**Calculated values of volume per atom, density and minimum optical phonon frequency across crystals of space group P6_3mc**

Using PET-OMAD-S as implemented in UPET 0.3.1, we computed the volume per atom, density and minimum optical phonon frequency of 12 crystals of space group P6_3mc. The table below summarizes these values.

\begin{tabular}{lrrr}
\hline
crystal & volume per atom (Å³) & density (g/cm³) & min. optical phonon at Γ (cm⁻¹) \\
\hline
HgS & 25.319 & 7.63 & 18.29 \\
NbC & 12.837 & 6.79 & 104.17 \\
ZnHgS2 & 22.087 & 6.20 & 26.08 \\
Zn2CdO3 & 13.126 & 6.14 & 29.72 \\
Cd4HgS5 & 24.863 & 5.41 & 13.97 \\
ZnSe & 22.373 & 5.36 & 43.41 \\
MgZnCdTe3 & 31.828 & 5.09 & 18.35 \\
VGaC2 & 11.858 & 5.07 & 83.65 \\
CdS & 24.748 & 4.85 & 32.40 \\
LiBeSb & 16.484 & 4.62 & 94.76 \\
MgZnSe2 & 24.242 & 4.24 & 31.75 \\
SiGe & 21.258 & 3.93 & 50.46 \\
\hline
\end{tabular}

In general, the volume per atom is smaller where the minimum optical phonon frequency is higher, although the trend is not strict. The trend does not hold for ZnSe and Zn2CdO3. Although the minimum optical phonon frequency of ZnSe, 43.41 cm⁻¹, is higher than that of Zn2CdO3, 29.72 cm⁻¹, its volume per atom is larger, at 22.373 Å³ against 13.126 Å³.

CdS and ZnHgS2 likewise do not follow the pattern: with a minimum optical phonon frequency of 32.40 cm⁻¹, CdS lies above ZnHgS2 at 26.08 cm⁻¹, but the volume per atom of CdS, 24.748 Å³, is larger than the 22.087 Å³ found for ZnHgS2. The 3 crystals that contain mercury have a mean minimum optical phonon frequency of 19.45 cm⁻¹, while the others average 54.30 cm⁻¹.